## Crystals of space group P4/mmm: bulk modulus and elastic constant C11

The table below gives the bulk modulus and elastic constant C11 of 14 crystals of space group P4/mmm, calculated with MACE-MPA-0 in MACE 0.3.16.

| crystal | bulk modulus (GPa) | C11 (GPa) |
|---|---|---|
| MgSnSe2 | 50.77 | 78.97 |
| GaCuTeSe | 55.62 | 97.85 |
| GaAuTeSe | 66.18 | 100.89 |
| Zn2SO | 96.13 | 182.59 |
| ZrTaSi2 | 129.88 | 230.48 |
| NaLaRu2O6 | 172.24 | 235.38 |
| KLaV2O6 | 171.88 | 239.29 |
| Ba2NbFeO6 | 138.16 | 257.10 |
| Al2Rh | 135.11 | 257.15 |
| NaLaSn2O6 | 153.33 | 280.19 |
| Sr2ZrTiO6 | 160.61 | 286.84 |
| KHf2BiO6 | 166.94 | 289.35 |
| Co2AgW | 208.89 | 298.68 |
| SrHf2SnO6 | 167.11 | 324.32 |

The bulk modulus ranges from 50.77 GPa for MgSnSe2 to 208.89 GPa for Co2AgW. There is a general tendency for the bulk modulus to be higher where the elastic constant C11 is higher. For NaLaSn2O6 and NaLaRu2O6 the tendency is reversed. The elastic constant C11 is 280.19 GPa for NaLaSn2O6 and 235.38 GPa for NaLaRu2O6, while the bulk modulus is 153.33 GPa and 172.24 GPa, so that the bulk modulus of NaLaSn2O6 is lower despite its higher elastic constant C11. Another exception is Sr2ZrTiO6, whose elastic constant C11 of 286.84 GPa is higher than that of KLaV2O6 (239.29 GPa), while its bulk modulus (160.61 GPa) is nonetheless lower than the value for KLaV2O6 (171.88 GPa).